## Mean nearest-neighbour distance and density of states near the Fermi level: results for crystals that contain carbon

Below are 12 crystals that contain carbon with their mean nearest-neighbour distance and density of states near the Fermi level. We computed them with revTPSS, using VASP. Some of these crystals exist only on paper. The calculations do not show whether they can all be made.

| crystal | structure | mean nearest-neighbour distance (Å) | DOS within 0.2 eV of the Fermi level (states/eV per atom) |
|---|---|---|---|
| MgAlB2C2 | Pmm2 | 1.8537 | 0.185 |
| Ta2VC3 | P-3m1 | 2.1660 | 0.392 |
| HfTaC | P3m1 | 2.2158 | 0.918 |
| TaC | rock salt | 2.2269 | 0.307 |
| ZrNbC2 | P4/mmm | 2.2788 | 0.310 |
| FeRe2SnC | P4/mmm | 2.1625 | 0.698 |
| Si3Sn4C | Pm | 2.2881 | 0.302 |
| Ta2VC3 | I4/mmm | 2.1423 | 0.391 |
| ZrC | P6_3/mmc | 2.2376 | 0.097 |
| MgGaB2C2 | Pmm2 | 1.8586 | 0.172 |
| HfTiCN | R3m | 2.1987 | 0.296 |
| MgInB2C2 | Pmm2 | 1.9129 | 0.176 |

We see no clear link between the mean nearest-neighbour distance and the density of states near the Fermi level here.